VASP was used with PBEsol to calculate the minimum direct gap, density and mean nearest-neighbour distance of 16 crystals that contain germanium. The table gives the results. The mean atomic mass is not a calculated result. It follows from the formula.

```
crystal              mean atomic mass (u)  minimum direct gap (eV)  density (g/cm³)  mean nearest-neighbour distance (Å)
Mg4ZrGeO8 (C2/m)                       28                    2.752             4.15                               1.9600
TiGeO4 (P312)                          31                    4.079             2.39                               1.7526
NaGeNO (Pca2_1)                        31                    3.038             4.00                               1.9015
MgGeO2 (Amm2)                          32                    1.382             4.63                               1.9845
Zn4Si3GeN8 (P1)                        33                    3.109             5.23                               1.8231
GeF2 (fluorite)                        37                    4.034             4.56                               2.3568
SiGeSnN4 (Cm)                          39                    1.107             6.25                               1.9028
ZrHfGe2O8 (P422)                       45                    3.715             7.39                               1.8589
SiGe (C2/m)                            50                    0.669             3.89                               2.3804
BaGeO3 (P2_12_12_1)                    52                    3.708             5.13                               1.9234
Si7Ge9 (Pm)                            53                    0.207             4.12                               2.3847
SiGePb2O8 (Pm)                         54                    0.311             7.91                               1.9296
GePbO4 (Pmn2_1)                        57                    0.312             8.13                               1.9688
Ge7Se4S3 (R3m)                         66                    0.296             5.25                               2.6143
Nb2Co2SiGe (P-4m2)                     67                    1.213             7.62                               2.4224
Ge3Te2Se (C2/m)                        92                    0.164             6.29                               2.8506
```

TiGeO4 has the largest minimum direct gap in the table, at 4.079 eV. Ge3Te2Se has the smallest, at 0.164 eV. In most pairs of crystals, the one with the larger minimum direct gap has the smaller mean nearest-neighbour distance. Check GeF2 and SiGeSnN4 for yourself. GeF2 has the larger minimum direct gap (4.034 eV, against 1.107 eV for SiGeSnN4), yet its mean nearest-neighbour distance (2.3568 Å) is larger than that of SiGeSnN4 (1.9028 Å). The minimum direct gap is almost equal for TiGeO4 (4.079 eV) and GeF2 (4.034 eV). The mean nearest-neighbour distance is not: 1.7526 Å for TiGeO4, 2.3568 Å for GeF2.